### Table of surface energy and mean nearest-neighbour distance for films that contain sulfur

All values in the following table come from MACE-MPA-0+D3(BJ) calculations in MACE 0.3.16 and give the surface energy and mean nearest-neighbour distance of 10 films that contain sulfur.

```
crystal	crystal structure	film	surface energy (J/m²)	mean nearest-neighbour distance (Å)
Cd3Hg2SeS4(11-20)	R3m	4.2 Å	0.368	2.5017
Cd3Se2S(110)	Cmc2_1	8.5 Å	0.427	2.5644
Zn3Cd2Se2S3(11-20)	R3m	8.0 Å	0.512	2.3705
SnS2(001)	Fd-3m	5.2 Å	0.551	2.4836
BaTeS2(100)	P-42_1m	3.6 Å	0.574	2.6445
CdBiS2Cl(001)	Pnma	18.8 Å	0.588	2.6018
CdBiS2Br(100)	C2/m	6.6 Å	0.629	2.6022
CuInS2(110)	I-42d	5.8 Å	0.676	2.2982
NaBiS2(11-20)	R-3m	6.0 Å	0.827	2.7867
ZrS2(100)	Pca2_1	12.8 Å	1.261	2.4768
```

Looking at the mean nearest-neighbour distance, the values span from 2.2982 Å for CuInS2(110) to 2.7867 Å for NaBiS2(11-20). We could not find any clear connection between the surface energy and the mean nearest-neighbour distance in these crystals.